Table of densities for crystals that contain phosphorus

For 10 crystals that contain phosphorus, the table gives the densities as calculated with MACE-MPA-0+D3(BJ). The calculations were run in MACE. The mean atomic mass follows from the formula of each crystal, so it is known before any calculation is run.

```json
[
  {"crystal": "Bi4P2Se3 (P-3m1)", "density (g/cm³)": 7.8, "mean atomic mass (u)": 126.09},
  {"crystal": "AgBiPI (R3m)", "density (g/cm³)": 7.5, "mean atomic mass (u)": 118.68},
  {"crystal": "BaPSe3 (P2_1/c)", "density (g/cm³)": 4.7, "mean atomic mass (u)": 81.04},
  {"crystal": "Ga2In2SbP3 (Cmm2)", "density (g/cm³)": 4.8, "mean atomic mass (u)": 72.97},
  {"crystal": "Al2GaSb2P (Cm)", "density (g/cm³)": 4.4, "mean atomic mass (u)": 66.36},
  {"crystal": "Al2In2AsP3 (R3m)", "density (g/cm³)": 4.0, "mean atomic mass (u)": 56.43},
  {"crystal": "Al3SbAsP (Cm)", "density (g/cm³)": 3.6, "mean atomic mass (u)": 51.43},
  {"crystal": "AlGaInP3 (C222_1)", "density (g/cm³)": 3.8, "mean atomic mass (u)": 50.74},
  {"crystal": "SbPO4 (P2_1/m)", "density (g/cm³)": 4.3, "mean atomic mass (u)": 36.12},
  {"crystal": "GaPO4 (P3_121)", "density (g/cm³)": 3.5, "mean atomic mass (u)": 27.45}
]
```

The highest density in the table belongs to Bi4P2Se3 (7.8 g/cm³), and the lowest to GaPO4 (3.5 g/cm³). Across most of the table, the crystals with a higher density are also the ones with a higher mean atomic mass.

Al3SbAsP and SbPO4 are one counterexample. The density of SbPO4 (4.3 g/cm³) is higher than that of Al3SbAsP (3.6 g/cm³), but the mean atomic mass of SbPO4 (36.12 u) is lower than that of Al3SbAsP (51.43 u). Comparing Al3SbAsP with SbPO4, the heavier atoms alone would suggest a higher density for Al3SbAsP. Its atoms, however, take up more room, at 23.45 Å³ per atom compared with 14.08 Å³. As density equals mean atomic mass over volume per atom, this makes Al3SbAsP the less dense crystal. The 4 crystals that contain aluminium have a mean density of 4.0 g/cm³, against 5.4 g/cm³ for the rest.